## Computed defect formation energy and density of states near the Fermi level for a set of hafnium vacancies

Here the defect formation energy and density of states near the Fermi level of 8 hafnium vacancies are shown. Each value was calculated in GPAW 26.7.0, with PBEsol as the method.

| crystal | crystal structure | defect | defect formation energy (eV) | DOS within 0.4 eV of the Fermi level (states/eV per atom) |
|---|---|---|---|---|
| Hf | fcc | Hf vacancy, cell of 26 atoms | 2.2 | 1.33 |
| Hf2InC | P6_3/mmc | Hf vacancy, cell of 31 atoms | 5.6 | 0.44 |
| Zr2Hf2MoC5 | R-3m | Hf vacancy, cell of 29 atoms | 7.9 | 0.29 |
| HfTaNbC3 | P3m1 | Hf vacancy, cell of 23 atoms | 6.8 | 0.28 |
| HfTa2NbC4 | I4/mmm | Hf vacancy, cell of 31 atoms | 6.0 | 0.27 |
| ZrHfN2 | P-6m2 | Hf vacancy, −1.2% biaxial strain in the (0001) plane, cell of 35 atoms | 4.2 | 0.27 |
| Hf4TiN5 | C2/m | Hf vacancy (site 2 of 2), cell of 29 atoms | 2.4 | 0.26 |
| HfB2 | P6/mmm | Hf vacancy, cell of 23 atoms | 5.8 | 0.16 |

No clear relation between density of states near the Fermi level and defect formation energy can be seen in this table. When the mean defect formation energy is taken separately, 6.6 eV is obtained for the 4 crystals that contain carbon and 3.6 eV for the others. All defects considered here are neutral. Their energies refer to atoms exchanged with the pure elements.